We calculate the mean nearest-neighbour distance, formation energy and density of 12 crystals of space group Cm that contain bismuth with PBE, running Quantum ESPRESSO, and collect the results in this table. The formula alone fixes the mean atomic mass, so this column is not a calculated result.

| crystal | mean nearest-neighbour distance (Å) | formation energy (eV/atom) | mean atomic mass (u) | density (g/cm³) |
|---|---|---|---|---|
| Pd3Rh3Bi5Sb | 2.7763 | -0.234 | 149.6 | 11.19 |
| Pd2GeBi | 2.7155 | -0.237 | 123.6 | 10.57 |
| Ni3Sn2Bi2 | 2.6460 | -0.076 | 118.8 | 9.89 |
| Bi7As3 | 2.8730 | 0.044 | 168.8 | 8.61 |
| AlBi3O6 | 2.0884 | -1.448 | 75.0 | 8.32 |
| BaLaBi2Sb2 | 3.1977 | -0.610 | 156.3 | 7.24 |
| AlGa5Bi6 | 2.7834 | 0.037 | 135.8 | 6.75 |
| BaCaBi2Sb2 | 3.2363 | -0.522 | 139.8 | 6.54 |
| Bi2Sb2Te3Se3 | 2.9076 | -0.238 | 128.1 | 6.41 |
| Ge2BiSbTe5 | 2.8312 | -0.089 | 123.8 | 6.16 |
| Ba4Zn2Bi2AsP | 2.9366 | -0.831 | 120.4 | 5.83 |
| Al3BiO6 | 1.8768 | -2.332 | 38.6 | 5.32 |

As a rule, though not without exceptions, the mean atomic mass is higher where the mean nearest-neighbour distance is larger. Ba4Zn2Bi2AsP breaks the pattern relative to Pd3Rh3Bi5Sb. Its mean nearest-neighbour distance is larger (2.9366 Å against 2.7763 Å), while its mean atomic mass is lower (120.4 u against 149.6 u).

BaCaBi2Sb2 and Bi7As3 give another counterexample. Compared with Bi7As3, BaCaBi2Sb2 shows a larger mean nearest-neighbour distance (3.2363 Å versus 2.8730 Å) together with a lower mean atomic mass (139.8 u versus 168.8 u). BaCaBi2Sb2 has the largest mean nearest-neighbour distance in the table, at 3.2363 Å, and Al3BiO6 has the smallest, at 1.8768 Å.